### Table of mean nearest-neighbour distance and longitudinal speed of sound for crystals of space group I-4

Using UPET, I obtained the mean nearest-neighbour distance and longitudinal speed of sound of 15 crystals of space group I-4 at the PET-OMAD-S level. These calculated values are listed in the table.

| crystal | mean nearest-neighbour distance (Å) | longitudinal speed of sound (km/s) |
|---|---|---|
| GaCuSiSe4 | 2.332 | 3.99 |
| Li2AlGaTe4 | 2.649 | 3.12 |
| GaInCu2Te4 | 2.597 | 3.59 |
| BaSrMo2O8 | 1.921 | 4.54 |
| LiGa2CuTe4 | 2.596 | 3.45 |
| Si9Ge | 2.356 | 7.54 |
| Li2AlBS4 | 2.097 | 6.37 |
| GaAg2BS4 | 2.121 | 4.81 |
| LaYV2O8 | 1.836 | 6.18 |
| HgAl2Se4 | 2.441 | 3.39 |
| HfZnCu2Se4 | 2.418 | 3.74 |
| In2CdS4 | 2.483 | 3.43 |
| Li2GaInTe4 | 2.673 | 2.99 |
| CdCuAgGeTe4 | 2.614 | 3.40 |
| ZrHfGe2O8 | 1.838 | 6.88 |

As a rule, though not without exception, a crystal with a higher longitudinal speed of sound has a smaller mean nearest-neighbour distance here. An exception is Si9Ge: its longitudinal speed of sound of 7.54 km/s is higher than that of BaSrMo2O8 (4.54 km/s), but its mean nearest-neighbour distance is larger, 2.356 Å compared with 1.921 Å. I find the largest mean nearest-neighbour distance for Li2GaInTe4 (2.673 Å) and the smallest mean nearest-neighbour distance for LaYV2O8 (1.836 Å).